# Table of maximum atomic spin moment, outward shift of the neighbours and defect formation energy for point defects in crystals that contain cobalt

Below are 7 point defects in crystals that contain cobalt with their maximum atomic spin moment, outward shift of the neighbours and defect formation energy. Each value was calculated in VASP with LDA.

| crystal | crystal structure | defect | max. spin moment of an atom (μB) | mean outward shift of neighbours (Å) | defect formation energy (eV) |
|---|---|---|---|---|---|
| Fe3Co2Ni | P4/mmm | Co-on-Ni antisite, cell of 24 atoms | 2.6 | −0.002 | −0.171 |
| CoIrRu | P3m1 | Ru-on-Co antisite, cell of 27 atoms | 0.7 | 0.010 | −0.126 |
| CoNiCu | P3m1 | Co-on-Cu antisite, cell of 27 atoms | 1.5 | −0.015 | 0.177 |
| TiMnCo2 | Heusler | Co-on-Mn antisite, cell of 32 atoms | 2.8 | 0.031 | 0.186 |
| MnCo2Si | Heusler | Mn vacancy, cell of 31 atoms | 2.7 | −0.006 | 0.722 |
| TaCo3CuW | R3m | Co-on-Ta antisite, cell of 24 atoms | 0.7 | −0.049 | 1.160 |
| Na2FeCoF6 | C2/m | Na vacancy, cell of 29 atoms | 3.8 | 0.110 | 2.475 |

Sorting by maximum atomic spin moment roughly sorts by outward shift of the neighbours too. Crystals with a larger maximum atomic spin moment mostly have a larger outward shift of the neighbours. One exception is the Mn vacancy in MnCo2Si. It has a larger maximum atomic spin moment than the Ru-on-Co antisite in CoIrRu (2.7 μB against 0.7 μB), but its outward shift of the neighbours is smaller (−0.006 Å against 0.010 Å).

The defects listed have no charge. Their energies use the pure elements as the source and sink of atoms.